Table of maximum shift of a host atom and outward shift of the neighbours for point defects in crystals that contain arsenic

This table gives maximum shift of a host atom and outward shift of the neighbours for 8 point defects in crystals that contain arsenic. They were computed in MACE 0.3.16 at the MACE-MPA-0 level.

| crystal | crystal structure | defect | max. shift of a host atom (Å) | mean outward shift of neighbours (Å) |
|---|---|---|---|---|
| AlIn2As3 | P3m1 | As vacancy (next to 4 In), cell of 23 atoms | 0.630 | -0.436 |
| Al3InAs4 | P-4m2 | As vacancy (next to 2 Al and 2 In), cell of 31 atoms | 0.642 | -0.394 |
| GaInAs2 | P-4m2 | In vacancy, cell of 31 atoms | 0.336 | -0.326 |
| In3AsP2 | P3m1 | In vacancy (next to 3 As and 1 P), cell of 23 atoms | 0.348 | -0.292 |
| GaIn5As2P4 | Cm | As vacancy (next to 4 In), cell of 23 atoms | 0.584 | -0.266 |
| Al2SbAs | P3m1 | As-on-Sb antisite (site 3 of 3), cell of 48 atoms | 0.200 | -0.151 |
| AlIn2SbAs2 | I-4m2 | Al-on-Sb antisite, −3% biaxial strain in the (001) plane, cell of 30 atoms | 0.205 | -0.150 |
| TaSiAs | P4/nmm | Ta-on-As antisite, cell of 24 atoms | 0.106 | -0.015 |

The Ta-on-As antisite in TaSiAs has the largest outward shift of the neighbours, -0.015 Å, while the As vacancy in AlIn2As3 has the smallest, -0.436 Å. A larger outward shift of the neighbours is, as a rule, accompanied by a smaller maximum shift of a host atom. The As vacancy in GaIn5As2P4 departs from this pattern relative to the In vacancy in GaInAs2. Its outward shift of the neighbours is larger, -0.266 Å against -0.326 Å, while its maximum shift of a host atom is larger, 0.584 Å against 0.336 Å.